# Crystals of space group Pmn2_1: shear modulus and density

Values of shear modulus and density were computed with SevenNet-0+D3(BJ) in SevenNet for 7 crystals of space group Pmn2_1. They are listed below.

```
crystal   shear modulus (GPa)  density (g/cm³)
GePbO4                     62              8.0
AlAuSe2                    15              6.7
Bi2S2ICl                    8              6.5
BiSbS2I2                    9              6.1
Sb4Se5S                    12              5.9
ZrGeO4                     92              5.6
MgZnSe2                    19              4.2
```

The density is highest for GePbO4 (8.0 g/cm³) and lowest for MgZnSe2 (4.2 g/cm³). Comparing the shear modulus with the density for these crystals gives no clear relation.